The table below lists the Debye temperature, density and Poisson's ratio of 13 crystals that contain silver. All values were calculated with PBE in VASP 6.6.1.

| crystal | structure | elastic Debye temperature (K) | density (g/cm³) | Poisson's ratio |
|---|---|---|---|---|
| TiAl2Ag | P4/mmm | 434.3 | 5.35 | 0.2700 |
| Na3Li4AgS4 | P-43m | 287.6 | 2.38 | 0.3457 |
| AgIr | P4/nmm | 286.6 | 15.50 | 0.3067 |
| Al3Ag | Cu3Au type | 268.8 | 4.63 | 0.3902 |
| GaAgO2 | P3m1 | 252.0 | 6.23 | 0.3930 |
| Sc2AgAu | Heusler | 247.6 | 8.21 | 0.3414 |
| Cu3Ag3N2 | P-4m2 | 246.6 | 6.59 | 0.3786 |
| ZnAg2SiSe4 | I-4 | 208.9 | 5.22 | 0.3485 |
| Na3Ag2Cl5 | C2/m | 204.8 | 3.40 | 0.3488 |
| BaAg2Se2 | I4/mmm | 185.6 | 6.68 | 0.3339 |
| Ag3Hg | Cu3Au type | 173.7 | 11.49 | 0.3766 |
| K4AgAuSb2 | C2/m | 144.7 | 4.18 | 0.2885 |
| Ag2S | Cmcm | 138.5 | 6.08 | 0.3498 |

For these crystals, the Debye temperature does not follow the Poisson's ratio in any clear way. The two ends of the Poisson's ratio column are GaAgO2, whose value of 0.3930 is the highest, and TiAl2Ag, whose value of 0.2700 is the lowest.